# Table of volume per atom and shear modulus for crystals that contain tantalum

I computed the volume per atom and shear modulus of 12 crystals that contain tantalum at the PET-MAD-S 1.6 level with UPET, and the table below summarizes the values.

```
crystal              volume per atom (Å³)  shear modulus (GPa)
TaNb2 (cubic Laves)                  18.4                   40
TaNb3Sb2As2 (Cm)                     19.4                   76
Ta4Ru3Os (C2)                        15.9                   94
ZrTaSi2 (Pmn2_1)                     16.2                  100
TaWMoN3 (P3m1)                       10.3                  103
K2TaBiO6 (P4/mmm)                    13.7                  108
Ta2Al5Cu (P4/mmm)                    15.3                  111
HfTa3Si4 (Pm)                        15.4                  111
Ta2N (P-31m)                         13.3                  114
HfTa3C4 (Pm-3m)                      11.4                  151
ZrTa2Nb3N6 (Cm)                      10.9                  180
Ta2Nb3N5 (P-6m2)                     10.9                  215
```

The volume per atom ranges from 10.3 Å³ for TaWMoN3 to 19.4 Å³ for TaNb3Sb2As2. The volume per atom and the shear modulus mostly move in opposite directions in this table: a larger volume per atom usually goes with a lower shear modulus. For Ta2N and TaWMoN3, the trend is reversed: Ta2N has the larger volume per atom of the two (13.3 Å³ and 10.3 Å³), but the shear modulus of Ta2N (114 GPa) is higher than that of TaWMoN3 (103 GPa). Of the crystals in the table, 4 contain nitrogen. Their mean volume per atom is 11.4 Å³, while that of the others is 15.7 Å³.